### Comparing maximum atomic spin moment, degree of spin polarisation near the Fermi level and density of states near the Fermi level in crystals that contain oxygen

This table collects calculated values for 7 crystals that contain oxygen. The properties shown are maximum atomic spin moment, degree of spin polarisation near the Fermi level and density of states near the Fermi level, and every value comes from AM05 calculations in Quantum ESPRESSO 7.5. The atomic positions and cell shapes come from an earlier relaxation with PBE.

| crystal | structure | max. spin moment of an atom (μB) | degree of spin polarisation (%) | DOS within 0.2 eV of the Fermi level (states/eV per atom) |
|---|---|---|---|---|
| LiScFe2O4 | P4/mmm | 2.441 | 58 | 0.4 |
| LuCoNiO4 | R3m | 1.457 | 77 | 0.6 |
| MoO2 | P4_2/mnm | 1.069 | 34 | 0.5 |
| VO2 | P4_2/mnm | 0.802 | 83 | 0.5 |
| YTiO3 | P3m1 | 0.658 | 78 | 0.5 |
| NbRuO4 | Cmmm | 0.504 | 40 | 0.6 |
| NiO | rock salt | 0.156 | 3 | 1.0 |

Comparing any two crystals in the table, the one with the higher density of states near the Fermi level will usually have the smaller maximum atomic spin moment. This is a general pattern rather than a rule without exceptions. LuCoNiO4 does not follow this pattern. Its density of states near the Fermi level of 0.6 states/eV per atom is higher than the 0.5 states/eV per atom of YTiO3, yet its maximum atomic spin moment, 1.457 μB, is larger than that of YTiO3 (0.658 μB). Among these crystals, the maximum atomic spin moment is largest for LiScFe2O4, where it reaches 2.441 μB. It is smallest for NiO, at 0.156 μB.